### Table of density and volume per atom for crystals of two elements

We calculated the density and volume per atom of 17 crystals of two elements with SevenNet-l3i5, using SevenNet 0.13.0. The table collects the results. The column with the mean atomic mass needs no calculation. The formula fixes it.

| crystal | structure | density (g/cm³) | mean atomic mass (u) | volume per atom (Å³) |
|---|---|---|---|---|
| ErPt5 | P6/mmm | 17.174 | 190.4 | 18.41 |
| Rh3W | P6_3/mmc | 14.089 | 123.1 | 14.51 |
| Ta4N5 | I4/m | 12.893 | 88.2 | 11.36 |
| TaNi3 | I4/mmm | 12.000 | 89.3 | 12.35 |
| CdPd | P4/mmm | 10.311 | 109.4 | 17.62 |
| Fe7Co | Fm-3m | 8.049 | 56.2 | 11.60 |
| HfO2 | C2/m | 7.935 | 70.2 | 14.68 |
| MnGe | P2_13 | 7.869 | 63.8 | 13.46 |
| NbC | WC type | 7.415 | 52.5 | 11.75 |
| Ge2Sn3 | P4/mbm | 6.774 | 100.3 | 24.58 |
| AgF | rock salt | 6.641 | 63.4 | 15.86 |
| Al3Ag | I4/mmm | 4.587 | 47.2 | 17.09 |
| CaF2 | Pnma | 3.347 | 26.0 | 12.91 |
| TiCl2 | fluorite | 3.137 | 39.6 | 20.96 |
| Si9Sn | I-4m2 | 2.833 | 37.1 | 21.78 |
| NaS | CsCl type | 2.325 | 27.5 | 19.66 |
| Al4C | R-3m | 2.009 | 24.0 | 19.83 |

The density ranges from 2.009 g/cm³ for Al4C up to 17.174 g/cm³ for ErPt5. Crystals with a higher density mostly have a higher mean atomic mass too. Compare Fe7Co and Ge2Sn3. The density of Fe7Co is higher, 8.049 g/cm³ against 6.774 g/cm³, but its mean atomic mass is lower: 56.2 u against 100.3 u. Compared with Fe7Co, Ge2Sn3 has heavier atoms and still the lower density. That follows from the room its atoms take up, 24.58 Å³ against 11.60 Å³, since density is mean atomic mass divided by volume per atom. Compare Ta4N5 with CdPd as well. The density is higher for Ta4N5 (12.893 g/cm³) than for CdPd (10.311 g/cm³), and still the mean atomic mass of Ta4N5 is lower: 88.2 u against 109.4 u. Volume per atom: 17.62 Å³ for CdPd, 11.36 Å³ for Ta4N5. Density is mean atomic mass over this volume, so although the atoms of CdPd are heavier, the larger volume makes it the less dense of the two.